# Crystals that contain germanium compared by minimum direct gap and effective hole mass

For 6 crystals that contain germanium, we calculated minimum direct gap and effective hole mass with PBEsol, using GPAW 26.7.0. The results are given in the following table. Structural relaxation had been done separately, with r2SCAN+rVV10, prior to the calculations reported here. Only the mean atomic mass is not a calculated quantity here. It is fixed by the formula.

```
crystal,structure,mean atomic mass (u),minimum direct gap (eV),hole mass (mₑ)
GeSnO2,P4mm,55.8,1.74,1.377
Ge2Bi2Te5,P-3m1,133.5,0.62,0.137
Ge3PbS4,Pm,69.2,1.21,1.740
Ge4Te2SeS,Pm,82.1,0.62,0.220
Ge2TeSe,Pmn2_1,88.0,0.58,0.231
Ge2TeSe,P2_1/m,88.0,0.47,0.471
```

The largest minimum direct gap in the table belongs to GeSnO2, at 1.74 eV, and the smallest to Ge2TeSe (P2_1/m), at 0.47 eV. The minimum direct gap and the mean atomic mass tend to move in opposite directions: a larger minimum direct gap usually comes with a lower mean atomic mass.

Not every pair follows the rule. For Ge2Bi2Te5 the minimum direct gap is 0.62 eV and for Ge2TeSe (Pmn2_1) it is 0.58 eV, yet the mean atomic mass of Ge2Bi2Te5 (133.5 u) is higher than that of Ge2TeSe (Pmn2_1) (88.0 u). If the table is split into the 3 crystals that contain selenium and the remainder, the mean minimum direct gap is 0.56 eV in the first group and 1.19 eV in the second.